The table lists the volume per atom, formation energy and density of 14 crystals of space group Cm. All values were calculated with MACE-MPA-0 in MACE.

| crystal | volume per atom (Å³) | formation energy (eV/atom) | density (g/cm³) |
|---|---|---|---|
| Ga2SiGeO7 | 11.4 | -2.166 | 4.7 |
| Zn3Cd2O5 | 14.0 | -1.381 | 5.9 |
| Al2B3N5 | 9.1 | -1.095 | 2.9 |
| Al5As4P | 22.8 | -0.513 | 3.4 |
| Al4Ru3 | 14.6 | -0.440 | 6.7 |
| Al2Ga2As3N | 19.7 | -0.427 | 4.5 |
| Ga3InP4 | 22.4 | -0.353 | 4.2 |
| GaInP2 | 23.8 | -0.302 | 4.3 |
| VW2Si4Ge2 | 13.9 | -0.268 | 9.0 |
| AlIn4SbP4 | 26.9 | -0.247 | 4.5 |
| WSiGe | 14.4 | -0.140 | 10.9 |
| Si5Ge2Sn | 22.8 | 0.068 | 3.7 |
| Si5GeC2 | 15.3 | 0.333 | 3.2 |
| Sn7C | 30.3 | 0.351 | 5.8 |

The density spans from 2.9 g/cm³ for Al2B3N5 to 10.9 g/cm³ for WSiGe. Sorting by density does not sort the volume per atom in any clear way. Density in g/cm³ is 1.6605 times the mean atomic mass in u, divided by the volume per atom in Å³.